# Substitution energy and density of states near the Fermi level of point defects in crystals that contain nickel

Unnamed-code calculations at the r2SCAN+rVV10 level supplied the substitution energy and density of states near the Fermi level of the 14 point defects in crystals that contain nickel collected here.

```
crystal    crystal structure                      defect  substitution energy (eV)  DOS within 0.4 eV of the Fermi level (states/eV per atom)
Ni3Pt             Cu3Au type  Au-doped, cell of 32 atoms                     0.697                                                        1.1
AlGa8Ni6                 R-3  Ge-doped, cell of 30 atoms                     0.437                                                        0.3
Ni3PtSi4                  Pm  Ag-doped, cell of 32 atoms                     2.683                                                        0.3
Ni2Si3              P6_3/mmc  Al-doped, cell of 30 atoms                     1.859                                                        0.3
FeNi3             Cu3Au type  Pd-doped, cell of 32 atoms                     0.832                                                        0.6
Ni2B                  I4/mcm   C-doped, cell of 24 atoms                     2.256                                                        0.6
NiSi2               fluorite  Hf-doped, cell of 24 atoms                     3.030                                                        0.4
ZrNi2Si2              I4/mmm  Fe-doped, cell of 25 atoms                     0.947                                                        0.6
AlNi               CsCl type  Sc-doped, cell of 32 atoms                     2.415                                                        0.5
In2Ni3Se2               R-3m  Pt-doped, cell of 28 atoms                    -0.219                                                        0.5
Al4Ni3Rh              P4/mmm  Mn-doped, cell of 32 atoms                     1.131                                                        0.5
Al3NiCuPt                R3m  Ge-doped, cell of 24 atoms                    -0.842                                                        0.4
Al4CoNi3              P4/mmm  Fe-doped, cell of 64 atoms                     0.712                                                        0.4
AlNi7                  Fm-3m  Zn-doped, cell of 32 atoms                     1.067                                                        1.0
```

At the top stands Hf-doped NiSi2, whose substitution energy of 3.030 eV is the highest in the table. At the other end lies Ge-doped Al3NiCuPt, at -0.842 eV. In this table, substitution energy and density of states near the Fermi level show no clear relation. Splitting the table helps: the 4 entries that contain silicon average 2.130 eV in substitution energy, the remaining ones 0.849 eV.